**Calculated band gap and volume per atom of crystals of space group P-3m1 that contain oxygen**

The following 8 crystals of space group P-3m1 that contain oxygen are shown with band gap and volume per atom. The calculations used PBE and were run in VASP 6.6.1. Such calculations leave open whether the crystals can be made. Some of them have not gone beyond paper.

| crystal | band gap (eV) | volume per atom (Å³) |
|---|---|---|
| CsScW2O8 | 4.03 | 21.2 |
| K2Si2Sn2O7 | 2.73 | 16.5 |
| Cu2GePbO4 | 0.00 | 15.3 |
| LaGa2BiO6 | 2.23 | 14.2 |
| MgAg2SiO4 | 0.00 | 14.1 |
| MoSe2O9 | 0.00 | 12.7 |
| La2YTi3O9 | 0.00 | 12.2 |
| Li2MgSiO4 | 0.00 | 11.1 |

- In general, the larger the band gap, the larger the volume per atom.
- LaGa2BiO6 and Cu2GePbO4 go against this. The band gap of LaGa2BiO6 is larger, 2.23 eV against 0.00 eV. Yet its volume per atom is smaller, 14.2 Å³ against 15.3 Å³.
- CsScW2O8 has the largest volume per atom in the table, 21.2 Å³. Li2MgSiO4 has the smallest volume per atom, 11.1 Å³.